The distance to the site's neighbours, maximum gap near the Fermi level and change in volume per atom of point defects in crystals that contain germanium

For 9 point defects in crystals that contain germanium, we calculated the distance to the site's neighbours, maximum gap near the Fermi level and change in volume per atom with LDA, using CP2K. The results are collected in the table below.

<table>
<tr><th>crystal</th><th>crystal structure</th><th>defect</th><th>mean distance to neighbours (Å)</th><th>max. gap near the Fermi level (eV)</th><th>change in volume (%)</th></tr>
<tr><td>SiGeO4</td><td>I-4</td><td>Al-doped, +2.25% biaxial strain in the (001) plane, cell of 24 atoms</td><td>1.728</td><td>4.9</td><td>3.236</td></tr>
<tr><td>Ge6Te5S</td><td>P1</td><td>Cu-doped, cell of 24 atoms</td><td>2.860</td><td>0.3</td><td>−3.099</td></tr>
<tr><td>ScGe2SbTe5</td><td>P3m1</td><td>20% Cl</td><td>2.871</td><td>0.3</td><td>−2.141</td></tr>
<tr><td>Ge2Bi2Te5</td><td>P-3m1</td><td>P-doped, cell of 36 atoms</td><td>2.819</td><td>0.4</td><td>−2.161</td></tr>
<tr><td>Si3Ge2</td><td>R-3m</td><td>P-doped, cell of 30 atoms</td><td>2.374</td><td>0.4</td><td>−0.290</td></tr>
<tr><td>Ge4SnTe4S</td><td>R3m</td><td>25% Br</td><td>2.975</td><td>0.3</td><td>−1.655</td></tr>
<tr><td>SiGe2</td><td>F222</td><td>5% As, −1% biaxial strain in the (110) plane</td><td>2.428</td><td>0.4</td><td>−0.227</td></tr>
<tr><td>SiGe3</td><td>R3m</td><td>As-doped, cell of 28 atoms</td><td>2.477</td><td>0.4</td><td>0.689</td></tr>
<tr><td>Si7Ge6C</td><td>R3</td><td>Al-doped, cell of 28 atoms</td><td>2.400</td><td>0.4</td><td>0.654</td></tr>
</table>

Looking at the distance to the site's neighbours, the largest value belongs to Ge4SnTe4S with 25% Br (2.975 Å) and the smallest to Al-doped SiGeO4 (1.728 Å). The maximum gap near the Fermi level and the distance to the site's neighbours largely run against each other here: a larger maximum gap near the Fermi level usually comes with a smaller distance to the site's neighbours. The mean distance to the site's neighbours is 2.881 Å among the 4 entries that contain tellurium and 2.281 Å among those that do not.